For 8 crystals of space group I-4m2, formation energy, density of states near the Fermi level and volume per atom were calculated with PBEsol in the unnamed plane-wave code and are given in the table.

\begin{tabular}{lrrr}
\hline
crystal & formation energy (eV/atom) & DOS within 0.2 eV of the Fermi level (states/eV per atom) & volume per atom (Å³) \\
\hline
Ge4C & 0.421 & 0.1 & 17.88 \\
Zr2HfAlN4 & -1.632 & 0.2 & 11.05 \\
AlCu2Pt & -0.486 & 0.3 & 12.86 \\
ZrPtRuSi2 & -0.917 & 0.4 & 15.36 \\
KMnRuAs2 & -0.347 & 0.5 & 20.41 \\
V2Ge2SnC & 0.266 & 0.7 & 17.43 \\
TiAlAgRu & -0.288 & 0.7 & 14.83 \\
NbRuSi2 & -0.349 & 0.8 & 14.03 \\
\hline
\end{tabular}

Where the volume per atom was larger, the formation energy was mostly higher too. The comparison of ZrPtRuSi2 with NbRuSi2 ran the other way. With 15.36 Å³ against 14.03 Å³, ZrPtRuSi2 had the larger volume per atom, yet its formation energy of -0.917 eV/atom was lower than the -0.349 eV/atom of NbRuSi2.